The following table presents calculated values of the defect formation energy and gap between filled and empty levels for 14 point defects in crystals that contain oxygen. The calculations were performed in VASP with r2SCAN.

```
crystal	crystal structure	defect	defect formation energy (eV)	gap between filled and empty levels (eV)
Na2MoO4	spinel	Mo vacancy, cell of 27 atoms	17.2	2.2
BaAlBO3F2	P-62c	Ba vacancy, cell of 47 atoms	12.8	0.0
CaSeO4	I4_1/a	Se vacancy, cell of 23 atoms	6.6	0.9
Ti2SiGeO8	C2	O vacancy (site 2 of 4), cell of 23 atoms	5.8	3.1
K2PO3F	Pnma	K vacancy (7-fold site), cell of 27 atoms	5.6	0.0
MnMoO4	P2/c	Mo vacancy, cell of 23 atoms	4.2	0.0
Ba2ZnGe2O7	P-42_1m	O vacancy (next to 1 Ge), cell of 23 atoms	3.6	3.2
Ca2VO3	C2/m	Ca vacancy, cell of 47 atoms	3.1	0.0
MgZn2Cd3O6	P3m1	O vacancy (site 3 of 6), cell of 35 atoms	2.5	0.2
MgZnO2	Pmc2_1	Mg interstitial, cell of 33 atoms	1.8	1.9
BaAg2O2	I4_1/amd	Ag vacancy, cell of 29 atoms	1.4	0.0
YScTa2O8	P2	O interstitial, cell of 25 atoms	1.3	4.2
Tl2O	–	Tl vacancy, sheet, cell of 35 atoms	0.6	0.0
Zn2Ni3O8	P6_3mc	Ni-on-Zn antisite (6-fold site), cell of 26 atoms	0.4	0.3
```

No clear connection between the gap between filled and empty levels and the defect formation energy can be discerned in these data.